**Point defects in crystals that contain titanium and their calculated defect formation energy, maximum shift of a host atom and outward shift of the neighbours**

The following values of defect formation energy, maximum shift of a host atom and outward shift of the neighbours were obtained from MACE-MPA-0 calculations in MACE for 8 point defects in crystals that contain titanium.

```
crystal     crystal structure                                                                                     defect  defect formation energy (eV)  max. shift of a host atom (Å)  mean outward shift of neighbours (Å)
Ti2CN                  P4/mmm  Ti vacancy (next to 4 C and 2 N), +1% biaxial strain in the (001) plane, cell of 31 atoms                          6.43                           0.06                                 0.048
Ba3Ti2TaO9             P4/mmm                                                  O vacancy (site 4 of 4), cell of 29 atoms                          5.98                           0.19                                 0.190
HfTiCN                    R3m                                                               Hf vacancy, cell of 27 atoms                          5.19                           0.10                                 0.087
TiP                  P6_3/mmc                                                  P vacancy (site 2 of 2), cell of 31 atoms                          2.83                           0.05                                 0.022
TiRuTe           half-Heusler                                                               Ti vacancy, cell of 23 atoms                          2.28                           0.08                                 0.075
HfTiSi4                  C2/m                                 Si vacancy (next to 2 Hf, 2 Si and 4 Ti), cell of 35 atoms                          0.95                           0.40                                -0.048
Ti2WSi6                  C222                                                         Ti-on-W antisite, cell of 36 atoms                         -0.52                           0.02                                -0.012
ZrTiNbN3                 Imm2                                                        Zr-on-Nb antisite, cell of 30 atoms                         -1.42                           0.10                                 0.002
```

On the whole, a larger outward shift of the neighbours goes together with a higher defect formation energy in this table. An exception is found in the Hf vacancy in HfTiCN and the Ti vacancy in Ti2CN: although the outward shift of the neighbours of the Hf vacancy in HfTiCN is larger (0.087 Å against 0.048 Å), its defect formation energy is lower than that of the Ti vacancy in Ti2CN (5.19 eV against 6.43 eV). A further exception is the Zr-on-Nb antisite in ZrTiNbN3. Its outward shift of the neighbours of 0.002 Å is larger than the -0.048 Å of the Si vacancy in HfTiSi4, yet its defect formation energy, -1.42 eV, is lower than that of the Si vacancy in HfTiSi4 (0.95 eV).